### Calculated volume per atom and density of states near the Fermi level of crystals that contain gallium

This table holds 6 crystals that contain gallium. For each one it gives the volume per atom and density of states near the Fermi level, as calculated with LDA in CP2K 2026.2.

| crystal | structure | volume per atom (Å³) | DOS within 0.2 eV of the Fermi level (states/eV per atom) |
|---|---|---|---|
| Cr4GaSiC2 | P-6m2 | 10.27 | 0.836 |
| Ga2InBiN2 | P3m1 | 17.95 | 0.203 |
| Mg4GaSb | R-3m | 23.78 | 0.141 |
| Ga3AsPN | P3m1 | 17.55 | 0.086 |
| Ga2BSb2As | Imm2 | 22.20 | 0.071 |
| GaIn2BiP2 | P3m1 | 26.61 | 0.033 |

The density of states near the Fermi level ranges from 0.033 states/eV per atom for GaIn2BiP2 to 0.836 states/eV per atom for Cr4GaSiC2. Crystals with a higher density of states near the Fermi level mostly have a smaller volume per atom. There are exceptions. Ga3AsPN and Ga2InBiN2 are a counterexample. With 0.203 states/eV per atom against 0.086 states/eV per atom, Ga2InBiN2 has the higher density of states near the Fermi level. But its volume per atom is larger: 17.95 Å³, against 17.55 Å³ for Ga3AsPN.